### Computed bulk modulus, Poisson's ratio and volume per atom for a set of crystals that contain selenium

The table lists the bulk modulus, Poisson's ratio and volume per atom of 11 crystals that contain selenium, calculated with PET-OMat-S in UPET 0.3.1. Unlike the other columns, the mean atomic mass was derived from the chemical formula rather than from the calculations.

| crystal | structure | bulk modulus (GPa) | mean atomic mass (u) | Poisson's ratio | volume per atom (Å³) |
|---|---|---|---|---|---|
| Al2Ga2Se3S3 | P1 | 28.77 | 52.65 | 0.2015 | 24.5 |
| Cd6TeSe5 | P3m1 | 41.80 | 99.74 | 0.3405 | 30.9 |
| MnNiTeSe | P3m1 | 77.30 | 80.05 | 0.3917 | 18.8 |
| ZnBe3Se3S | R3m | 72.44 | 45.17 | 0.2414 | 18.1 |
| LuTlSe2 | R-3m | 41.09 | 134.32 | 0.2584 | 28.5 |
| NaAgBi2P4Se12 | P1 | 16.23 | 81.02 | 0.3083 | 28.2 |
| ZnHg3Se4 | P-43m | 44.85 | 122.88 | 0.3345 | 28.9 |
| K3BaSe2Cl | P4/mmm | 18.41 | 64.00 | 0.3351 | 40.3 |
| Pb10TeSeS8 | P-1 | 47.48 | 126.75 | 0.2780 | 28.1 |
| ZnSe | rock salt | 77.95 | 72.18 | 0.3159 | 19.5 |
| CuAg3P4Se4 | Pm | 51.31 | 68.91 | 0.3571 | 22.5 |

The bulk modulus was highest for ZnSe (77.95 GPa) and lowest for NaAgBi2P4Se12 (16.23 GPa). On the whole, the volume per atom and the bulk modulus moved in opposite directions: crystals whose volume per atom was larger mostly had a lower bulk modulus.

An exception was Cd6TeSe5, whose volume per atom of 30.9 Å³ exceeded the 28.2 Å³ of NaAgBi2P4Se12, while its bulk modulus of 41.80 GPa was higher than the 16.23 GPa of NaAgBi2P4Se12. A similar volume per atom did not imply a similar bulk modulus: LuTlSe2 (28.5 Å³) and NaAgBi2P4Se12 (28.2 Å³) had values of bulk modulus of 41.09 GPa and 16.23 GPa, respectively. A mean bulk modulus of 65.08 GPa was found for the 3 crystals that contain zinc, against 40.30 GPa for the others.